## Formation energy and mean nearest-neighbour distance across crystals that contain cadmium

This entry records formation energy and mean nearest-neighbour distance for 8 crystals that contain cadmium. None of the values are measured: each comes from a SevenNet-0 calculation in SevenNet 0.13.0.

| crystal | structure | formation energy (eV/atom) | mean nearest-neighbour distance (Å) |
|---|---|---|---|
| Mg2ZnCdSn4O12 | Pm | -1.7618 | 2.069 |
| MgZn3CdO5 | Cm | -1.6059 | 2.020 |
| MgCdSeS | P3m1 | -0.9837 | 2.559 |
| Cd3HgS4 | Cm | -0.5089 | 2.579 |
| CdZnS2 | R-3m | -0.4966 | 2.621 |
| CdCo2Si | P4/mmm | -0.2256 | 2.449 |
| Cd3Sb2P4 | P-43m | 0.1857 | 2.679 |
| CdFe | P6/mmm | 0.3717 | 2.681 |

By and large, the formation energy rises with the mean nearest-neighbour distance. Crystals whose mean nearest-neighbour distance is larger tend to have a formation energy that is higher. It does not hold for Cd3HgS4 against CdCo2Si: mean nearest-neighbour distance 2.579 Å against 2.449 Å, but formation energy -0.5089 eV/atom against -0.2256 eV/atom, so the formation energy of Cd3HgS4 is lower.

Not all of these crystals need exist outside calculations. Some are purely hypothetical, and these results say nothing about whether they can be made.